# Crystals that contain palladium: calculated density and volume per atom

The table below lists the density and volume per atom of 10 crystals that contain palladium, calculated with LDA in the unnamed plane-wave code. The mean atomic mass is derived from the formula alone and is included for reference.

```
crystal      structure  density (g/cm³)  volume per atom (Å³)  mean atomic mass (u)
K2PdC2           P-3m1              3.1                  22.1                  41.7
PdPtSiGe            Cm             11.1                  15.1                 100.6
Pd3PtSi2Ge2         Cm              9.9                  15.0                  89.5
TiPd              Pmma              8.7                  14.6                  77.1
ZnPd3         P6_3/mmc             11.5                  13.8                  96.2
PdIrSi           P-62m             13.2                  13.7                 108.9
Co5Pd2Pt          P3m1             12.2                  11.9                  87.8
Co5NiPd2          P3m1             10.5                  11.2                  70.8
Co2Ni2Pd          I4mm             10.3                  11.0                  68.3
FeCoPd2B4           Pm              8.9                   8.7                  46.4
```

The density ranges from 3.1 g/cm³ for K2PdC2 to 13.2 g/cm³ for PdIrSi. Sorting the table by density shows the mean atomic mass generally increasing as well, with some exceptions. The tendency does not hold for Co5Pd2Pt and PdPtSiGe. The density is 12.2 g/cm³ for Co5Pd2Pt and 11.1 g/cm³ for PdPtSiGe, while the mean atomic mass is 87.8 u and 100.6 u respectively, so the mean atomic mass of Co5Pd2Pt is lower. PdPtSiGe is the less dense of the two even though its atoms are heavier. The reason is that they take up more room, with a volume per atom of 15.1 Å³ against 11.9 Å³ for Co5Pd2Pt. These results say nothing about whether every crystal listed can actually be made. Some are known only as calculated structures.